The following effective electron mass, mean nearest-neighbour distance and density of 15 crystals of two elements come from calculations I ran in VASP 6.6.1 with r2SCAN.

```
crystal          electron mass (mₑ)  mean nearest-neighbour distance (Å)  density (g/cm³)
Sn3N4 (I-43d)                 0.096                                 2.06             6.58
ZnO (wurtzite)                0.188                                 1.97             5.69
ZnS (wurtzite)                0.199                                 2.33             4.13
GeO2 (Pbcn)                   0.241                                 1.87             6.31
InI (CsCl type)               0.295                                 3.65             5.36
Li2S (Pn-3m)                  0.432                                 2.26             1.08
SnC7 (P-43m)                  0.453                                 1.71             5.20
Lu2Te3 (R-3c)                 0.503                                 3.00             7.19
PbF2 (P4_12_12)               0.689                                 2.33             7.69
I2O5 (P2_1/c)                 0.821                                 1.82             5.14
CrSi2 (P6_422)                0.897                                 2.45             5.17
CaCl2 (rutile)                0.904                                 2.74             2.15
RbTe (Pbam)                   0.925                                 3.23             4.38
TiO2 (Pbca)                   1.359                                 1.89             4.11
Ta3N5 (Imm2)                  1.513                                 2.02            11.03
```

The effective electron mass is largest for Ta3N5 and smallest for Sn3N4. In this set, knowing the density of a crystal tells little about its effective electron mass. With density values of 4.13 g/cm³ and 4.11 g/cm³, ZnS and TiO2 are almost equal in this respect, yet their effective electron mass differs clearly: 0.199 mₑ against 1.359 mₑ.